# Calculated mean nearest-neighbour distance, density, density of states near the Fermi level and formation energy of crystals that contain hafnium

Values of mean nearest-neighbour distance, density, density of states near the Fermi level and formation energy are given for 11 crystals that contain hafnium. They were obtained from HSE06 calculations run in the unnamed code.

| crystal | structure | mean nearest-neighbour distance (Å) | density (g/cm³) | DOS within 0.2 eV of the Fermi level (states/eV per atom) | formation energy (eV/atom) |
|---|---|---|---|---|---|
| ScHfAl | P4/nmm | 2.9488 | 6.24 | 0.678 | -0.23 |
| HfMoSi | Fmmm | 2.6085 | 10.43 | 0.519 | -0.49 |
| HfV3C4 | Pm-3m | 2.1305 | 8.14 | 0.408 | -0.51 |
| ScHfSn | P4/nmm | 3.0072 | 8.09 | 0.406 | -0.57 |
| Hf2AlSi2 | Immm | 2.5598 | 8.76 | 0.348 | -0.69 |
| Hf5NbC3 | P31m | 2.2347 | 11.71 | 0.549 | -0.70 |
| HfTaSi | Fmmm | 2.6569 | 12.54 | 0.450 | -0.73 |
| ScHfSb | P4/nmm | 2.9501 | 8.37 | 0.619 | -0.77 |
| HfNiGe | P6_3mc | 2.4901 | 11.05 | 0.180 | -0.82 |
| Hf2TaC3 | I4/mmm | 2.2503 | 13.32 | 0.166 | -0.98 |
| Hf4CN2 | I-4m2 | 2.2367 | 13.19 | 0.467 | -1.31 |

A higher density mostly goes with a lower formation energy in these crystals. The trend does not hold for HfMoSi relative to ScHfSn: density 10.43 g/cm³ against 8.09 g/cm³, formation energy -0.49 eV/atom against -0.57 eV/atom. The crystal with the higher density thus has the higher formation energy. Within the table, the 3 crystals that contain scandium show a mean density of 7.57 g/cm³, compared with 11.14 g/cm³ for those that do not.